## Poisson's ratio, shear modulus, Debye temperature and band gap across crystals that contain oxygen

The table lists the Poisson's ratio, shear modulus, Debye temperature and band gap of 6 crystals that contain oxygen, calculated with r2SCAN in VASP 6.6.1.

\begin{tabular}{lrrrrr}
\hline
crystal & structure & Poisson's ratio & shear modulus (GPa) & elastic Debye temperature (K) & band gap (eV) \\
\hline
CsClO3 & R3m & 0.27 & 10.22 & 204.9 & 5.9 \\
CaSnO3 & R-3 & 0.31 & 61.70 & 486.6 & 3.7 \\
KTaO2 & P6\_3/mmc & 0.24 & 103.79 & 501.4 & 1.5 \\
WTeO6 & P4/mmm & 0.25 & 142.71 & 662.2 & 1.2 \\
Zr2CO & P4/mmm & 0.25 & 139.47 & 636.1 & 0.0 \\
LuWO4 & Cmmm & 0.32 & 83.72 & 430.5 & 0.0 \\
\hline
\end{tabular}

The band gap and the shear modulus largely move in opposite directions. WTeO6 and LuWO4 go against this tendency: WTeO6 has the larger band gap (1.2 eV against 0.0 eV), yet its shear modulus is higher (142.71 GPa against 83.72 GPa).